For 10 crystals that contain tantalum I have put together the bulk modulus and shear modulus below. None of these numbers are measured. They come from MACE-MPA-0 calculations run in MACE.

| crystal | bulk modulus (GPa) | shear modulus (GPa) |
|---|---|---|
| TaAsP4O10 (Pc) | 41 | 17.84 |
| LaTaO4 (P2/c) | 134 | 57.65 |
| Na4Ta2NbBiO12 (I4/mmm) | 158 | 89.51 |
| Ta3WSi4Ge4 (Cm) | 175 | 115.12 |
| TaVO4 (Cmmm) | 184 | 74.86 |
| TaSi8SnC10 (Pm) | 189 | 106.92 |
| TaNbO4 (Cmmm) | 227 | 69.29 |
| TaCo3Ir3Mo (Amm2) | 288 | 132.54 |
| TaNb2VC4 (R3m) | 321 | 186.56 |
| TaWCN (Cm) | 361 | 144.48 |

The shear modulus is highest for TaNb2VC4 (186.56 GPa) and lowest for TaAsP4O10 (17.84 GPa). There is a tendency for a higher shear modulus to go with a higher bulk modulus. It is a tendency, not a strict rule. An example that does not fit is Ta3WSi4Ge4, whose shear modulus of 115.12 GPa is higher than the 69.29 GPa of TaNbO4, while its bulk modulus, at 175 GPa, is lower than the 227 GPa of TaNbO4. Among the 5 crystals that contain oxygen, the shear modulus averages 61.83 GPa, while the other crystals average 137.12 GPa.